Table of band gaps for crystals of space group C2/m

For 8 crystals of space group C2/m, the band gaps below were calculated with RPBE+D3 in VASP. All calculations use structures relaxed earlier with PBE+D3(BJ). The mean atomic mass is not a calculated result but follows from the formula.

| crystal | band gap (eV) | mean atomic mass (u) |
|---|---|---|
| CdAsTe3 | 0.00 | 114.03 |
| CdSbTe3 | 0.00 | 123.39 |
| Bi4AsTe4Cl | 0.00 | 145.67 |
| CdPTe3 | 0.34 | 105.24 |
| BiI | 0.66 | 167.94 |
| SnSeS | 0.81 | 76.58 |
| ZnCdBr4 | 3.04 | 82.90 |
| ZnCdCl4 | 3.89 | 53.27 |

The 4 crystals that contain tellurium have a mean band gap of 0.09 eV, the others one of 2.10 eV. As a rule, a higher mean atomic mass goes with a smaller band gap in this table. BiI runs against this: its mean atomic mass is higher than that of CdAsTe3 (167.94 u against 114.03 u), but its band gap is larger (0.66 eV against 0.00 eV). As is usual for RPBE+D3, the calculated band gaps are expected to be smaller than measured ones.